Point defects in crystals that contain magnesium: calculated density of states near the Fermi level and defect formation energy

The following table gives density of states near the Fermi level and defect formation energy for 10 point defects in crystals that contain magnesium. The values were obtained with r2SCAN, as implemented in GPAW.

```
crystal,crystal structure,defect,DOS within 0.4 eV of the Fermi level (states/eV per atom),defect formation energy (eV)
BaMg2,P6_3/mmc,"Mg vacancy (6-fold site), cell of 35 atoms",0.787,0.902
MgAl2,Cmmm,"Al vacancy (site 3 of 3), cell of 35 atoms",0.395,0.834
MgPd,CsCl type,"Mg-on-Pd antisite, cell of 32 atoms",0.349,0.044
Mg5Au,R32,"Mg vacancy (next to 2 Au and 10 Mg), cell of 23 atoms",0.341,0.763
MgCu4Sn,F-43m,"Mg-on-Sn antisite, cell of 24 atoms",0.313,0.098
Mg5Hg3,P6_3/mcm,"Hg-on-Mg antisite (8-fold site), cell of 32 atoms",0.273,1.059
MgIr2Si,Heusler,"Si-on-Ir antisite, cell of 32 atoms",0.260,2.924
MgSi2B2,Pnnm,"Si-on-Mg antisite, cell of 30 atoms",0.257,1.138
MgHfB4,Pmmm,"Mg-on-Hf antisite, cell of 24 atoms",0.174,2.409
LiMgSb,half-Heusler,"Sb vacancy, cell of 23 atoms",0.160,2.665
```

The highest density of states near the Fermi level belongs to the Mg vacancy in BaMg2 (0.787 states/eV per atom). The lowest belongs to the Sb vacancy in LiMgSb (0.160 states/eV per atom). In general, the density of states near the Fermi level is lower where the defect formation energy is higher.

The tendency fails for the Mg vacancy in BaMg2 and the Mg-on-Sn antisite in MgCu4Sn. Although the Mg vacancy in BaMg2 has the higher defect formation energy, 0.902 eV against 0.098 eV, its density of states near the Fermi level of 0.787 states/eV per atom is higher than the 0.313 states/eV per atom of the Mg-on-Sn antisite in MgCu4Sn. The Mg-on-Hf antisite in MgHfB4 and the Si-on-Ir antisite in MgIr2Si form another exception. Although the Si-on-Ir antisite in MgIr2Si has the higher defect formation energy of the two, at 2.924 eV compared with 2.409 eV, its density of states near the Fermi level of 0.260 states/eV per atom is higher than the 0.174 states/eV per atom of the Mg-on-Hf antisite in MgHfB4. The defects carry no charge, and the pure elements serve as the reservoir for exchanged atoms in the energies.